# Calculated effective hole mass, layer spacing and mean nearest-neighbour distance for sheets that contain selenium

Below are 9 sheets that contain selenium. For each one, the table shows the effective hole mass, layer spacing and mean nearest-neighbour distance that come out of our r2SCAN+rVV10 calculations in VASP.

```
crystal,form,hole mass (mₑ),layer spacing (Å),mean nearest-neighbour distance (Å)
WMoSe4,2 layers,1.35,6.585,2.530
WSeS,2 layers,1.23,6.446,2.453
AgBiP2Se6,2 layers,1.12,6.760,2.327
MoSe2,4 layers,0.96,6.543,2.530
Mo2SeS3,3 layers,0.88,6.340,2.422
SnSeS,3 layers,0.42,6.118,2.626
SiSeS,2 layers,0.40,6.059,2.371
SnSe2,4 layers,0.39,6.243,2.712
SnSe,2 layers,0.23,5.771,2.723
```

WMoSe4 has the largest effective hole mass in the table, 1.35 mₑ, and SnSe has the smallest, 0.23 mₑ. If we compare any two crystals, the one with the larger effective hole mass most often has the larger layer spacing as well. WMoSe4 breaks this: its effective hole mass is 1.35 mₑ against 1.12 mₑ for AgBiP2Se6, so it has the larger effective hole mass, yet its layer spacing of 6.585 Å is smaller than the 6.760 Å of AgBiP2Se6.